Poisson's ratio and heat capacity at 300 K calculated for crystals that contain yttrium

Calculated values of the Poisson's ratio and heat capacity at 300 K for 13 crystals that contain yttrium are summarized below. The calculations used PET-OMAD-S as implemented in UPET.

```json
[
  {"crystal": "YScB4", "structure": "Pmmm", "Poisson's ratio": 0.1383, "isobaric heat capacity at 300 K (J/(K·mol of atoms))": 17.28},
  {"crystal": "Y3SnC", "structure": "Pm-3m", "Poisson's ratio": 0.1915, "isobaric heat capacity at 300 K (J/(K·mol of atoms))": 22.90},
  {"crystal": "YN", "structure": "rock salt", "Poisson's ratio": 0.1926, "isobaric heat capacity at 300 K (J/(K·mol of atoms))": 21.10},
  {"crystal": "NaYSe2", "structure": "R-3m", "Poisson's ratio": 0.2345, "isobaric heat capacity at 300 K (J/(K·mol of atoms))": 25.02},
  {"crystal": "YSc2InN4", "structure": "R-3m", "Poisson's ratio": 0.2357, "isobaric heat capacity at 300 K (J/(K·mol of atoms))": 20.43},
  {"crystal": "YAl", "structure": "CsCl type", "Poisson's ratio": 0.2505, "isobaric heat capacity at 300 K (J/(K·mol of atoms))": 23.74},
  {"crystal": "Y4As3P", "structure": "Pm-3m", "Poisson's ratio": 0.2554, "isobaric heat capacity at 300 K (J/(K·mol of atoms))": 23.74},
  {"crystal": "LuY3Ni4Sb4", "structure": "P-43m", "Poisson's ratio": 0.2587, "isobaric heat capacity at 300 K (J/(K·mol of atoms))": 24.25},
  {"crystal": "Y3ScSb4", "structure": "Pm-3m", "Poisson's ratio": 0.2636, "isobaric heat capacity at 300 K (J/(K·mol of atoms))": 24.43},
  {"crystal": "YAuPb", "structure": "half-Heusler", "Poisson's ratio": 0.3054, "isobaric heat capacity at 300 K (J/(K·mol of atoms))": 24.93},
  {"crystal": "YCu5", "structure": "P6/mmm", "Poisson's ratio": 0.3209, "isobaric heat capacity at 300 K (J/(K·mol of atoms))": 24.14},
  {"crystal": "Y2SeS", "structure": "P4/mmm", "Poisson's ratio": 0.3417, "isobaric heat capacity at 300 K (J/(K·mol of atoms))": 23.75},
  {"crystal": "YZnPb", "structure": "half-Heusler", "Poisson's ratio": 0.3961, "isobaric heat capacity at 300 K (J/(K·mol of atoms))": 26.48}
]
```

A higher Poisson's ratio is mostly accompanied by a higher heat capacity at 300 K in this set, though not in every case. Y2SeS runs against this trend. Its Poisson's ratio is higher than that of NaYSe2 (0.3417 against 0.2345), yet its heat capacity at 300 K is lower (23.75 J/(K·mol of atoms) against 25.02 J/(K·mol of atoms)). The 3 crystals that contain scandium have a mean heat capacity at 300 K of 20.71 J/(K·mol of atoms), the others one of 24.00 J/(K·mol of atoms). Among these crystals, YZnPb has the highest heat capacity at 300 K, 26.48 J/(K·mol of atoms), and YScB4 the lowest, 17.28 J/(K·mol of atoms).